The formation energy and elastic constant C11 of 8 crystals of space group P3m1 were computed at the PBEsol level with CP2K 2026.2. The table below gives the results.

```
crystal	formation energy (eV/atom)	C11 (GPa)
SrAlGeH	-0.53	136.1
SrAlSiH	-0.46	151.9
SrAlSnH	-0.45	111.5
Pb2SbCl	-0.38	41.2
Ni2SeS	-0.30	141.4
Pb2SbI	-0.28	35.8
In3SbAs2	-0.13	82.2
MoSiC2	0.30	372.9
```

Across the entries, the elastic constant C11 and the formation energy varied without a clear pattern between them. Averaged over the 3 crystals that contain antimony, the elastic constant C11 was 53.1 GPa, against 182.8 GPa for the rest.

The calculations gave no information on whether each crystal can actually be made. Some of them exist only on paper.